Table of distance to the site's neighbours and change in volume per atom for point defects in crystals that contain molybdenum

Listed below are 10 point defects in crystals that contain molybdenum with their distance to the site's neighbours and change in volume per atom, as obtained from HISS calculations in the unnamed code.

| crystal | crystal structure | defect | mean distance to neighbours (Å) | change in volume (%) |
|---|---|---|---|---|
| MoP2 | Cmc2_1 | Br-doped, cell of 36 atoms | 2.3536 | 1.47 |
| Mo3Ge | Pm-3n | 4.17% W | 2.8444 | 0.13 |
| TaMoN | P4/nmm | Nb-doped, cell of 24 atoms | 2.2157 | 0.02 |
| Mo | bcc | Zr-doped, cell of 32 atoms | 2.7807 | 1.04 |
| Mo3Sn | Pm-3n | Ga-doped, cell of 32 atoms | 2.7585 | −1.08 |
| Ir3Mo | P6_3/mmc | Ag-doped, cell of 24 atoms | 2.7466 | 0.86 |
| Mo2C | P-31m | B-doped, cell of 27 atoms | 2.1173 | 0.62 |
| MoSi2 | I4/mmm | Ta-doped, cell of 27 atoms | 2.6123 | 0.99 |
| Al5Mo | R-3c | As-doped, cell of 48 atoms | 2.7870 | 0.27 |
| MoP | WC type | Bi-doped, cell of 36 atoms | 2.6450 | 3.58 |

Of all entries, Bi-doped MoP has the largest change in volume per atom, 3.58 %, and Ga-doped Mo3Sn the smallest change in volume per atom, −1.08 %. In this set, the change in volume per atom shows no clear dependence on the distance to the site's neighbours. For Ga-doped Mo3Sn and Ag-doped Ir3Mo, the distance to the site's neighbours is 2.7585 Å and 2.7466 Å respectively, nearly the same, whereas the change in volume per atom is −1.08 % and 0.86 %.